The formation energy, volume per atom and density given here for 13 crystals of space group Pmn2_1 are results of SevenNet-l3i5 calculations run in SevenNet 0.13.0. Unlike the other columns, the mean atomic mass is not calculated but taken from the formula.

```
crystal     mean atomic mass (u)  formation energy (eV/atom)  volume per atom (Å³)  density (g/cm³)
In2AsN                      79.6                        0.08                  21.6              6.1
Pd2SiGe                     78.4                       -0.50                  15.9              8.2
Pt4Si3Ge                   117.2                       -0.63                  15.8             12.3
NiPtGe2                     99.8                       -0.42                  15.2             10.9
TaNbO5                      50.6                       -2.69                  14.4              5.8
HfNiSi2                     73.3                       -0.58                  14.4              8.5
ZnSiO3                      28.3                       -2.08                  14.2              3.3
SrSn2PbO6                   62.8                       -1.81                  13.9              7.5
NiPdSi2                     55.3                       -0.49                  13.7              6.7
Cu2HgSiO4                   52.5                       -1.16                  12.6              6.9
NbCo2NiSi2                  54.3                       -0.59                  12.3              7.3
NiPdB                       58.6                       -0.18                  11.4              8.5
SnSiO4                      35.1                       -1.98                  10.2              5.7
```

In general, the mean atomic mass is higher where the volume per atom is larger. ZnSiO3 and NiPdB are one exception to this tendency: ZnSiO3 has the larger volume per atom (14.2 Å³ against 11.4 Å³), yet its mean atomic mass is lower (28.3 u against 58.6 u). Pd2SiGe and Pt4Si3Ge have nearly the same volume per atom (15.9 Å³ and 15.8 Å³) but clearly different mean atomic masses (78.4 u and 117.2 u). Of all entries, In2AsN has the largest volume per atom (21.6 Å³) and SnSiO4 the smallest volume per atom (10.2 Å³).